# Mean nearest-neighbour distance, minimum direct gap, density and formation energy of crystals of space group Pmm2

We calculated mean nearest-neighbour distance, minimum direct gap, density and formation energy for 12 crystals of space group Pmm2 with LDA, using Quantum ESPRESSO 7.5, and put the results in the table below.

| crystal | mean nearest-neighbour distance (Å) | minimum direct gap (eV) | density (g/cm³) | formation energy (eV/atom) |
|---|---|---|---|---|
| AlGa3SbP3 | 2.384 | 0.727 | 4.351 | -0.32 |
| Al6Sb2As3P | 2.478 | 0.772 | 3.840 | -0.35 |
| Zr3TiSe8 | 2.615 | 0.248 | 5.987 | -1.03 |
| YScAl2N4 | 2.084 | 0.814 | 4.855 | -1.71 |
| LaNbPb2O6 | 2.067 | 1.919 | 7.478 | -2.45 |
| NbAlPb2O6 | 2.024 | 1.354 | 8.816 | -2.49 |
| ScNbPb2O6 | 2.026 | 2.287 | 8.149 | -2.62 |
| ZrTiPb2O6 | 2.021 | 2.250 | 8.192 | -2.72 |
| ZrHfPb2O6 | 2.116 | 2.492 | 9.323 | -2.84 |
| Ta2O5 | 1.911 | 2.705 | 8.798 | -3.21 |
| BaSrHfTiO6 | 2.094 | 2.606 | 7.044 | -3.64 |
| Zr3TiO8 | 1.995 | 2.868 | 5.931 | -3.69 |

Crystals with a larger minimum direct gap mostly have a lower formation energy. AlGa3SbP3 and Zr3TiSe8 don't follow the trend. The minimum direct gap of AlGa3SbP3 is 0.727 eV, that of Zr3TiSe8 0.248 eV, yet AlGa3SbP3 has the higher formation energy: -0.32 eV/atom against -1.03 eV/atom. Of the crystals listed, 8 contain oxygen. Their formation energy averages -2.96 eV/atom, against -0.85 eV/atom for the remaining ones.